Below are the distance to the site's neighbours and change in volume per atom of 8 point defects in crystals that contain antimony. All values come from PET-OMat-S calculations run in UPET.

```
crystal    crystal structure                      defect  mean distance to neighbours (Å)  change in volume (%)
Ti3Sb                  Pm-3n                       25% P                             2.72                  -3.4
In4Sb3P                P-43m                    12.5% Zn                             2.64                  -3.1
YPtSb           half-Heusler                     12.5% V                             2.61                  -2.0
Zr3Ni3Sb4              I-43d                    12.5% Sn                             2.57                   0.0
SrCu2Sb2                Cmme  Zn-doped, cell of 30 atoms                             2.74                   0.7
Na3SbO4                 P2/c                     6.25% N                             2.03                   1.0
AlGa3Sb3P                 Cm                    16.7% Ge                             2.66                   1.1
In3Sb2As                Imm2  Te-doped, cell of 30 atoms                             2.98                   2.3
```

The largest change in volume per atom in the table belongs to Te-doped In3Sb2As, at 2.3 %, and the smallest to Ti3Sb with 25% P, at -3.4 %. Within this table, the change in volume per atom does not follow the distance to the site's neighbours in any clear way. At nearly equal distance to the site's neighbours, 2.72 Å for Ti3Sb with 25% P and 2.74 Å for Zn-doped SrCu2Sb2, the two crystals differ clearly in change in volume per atom, with -3.4 % and 0.7 %.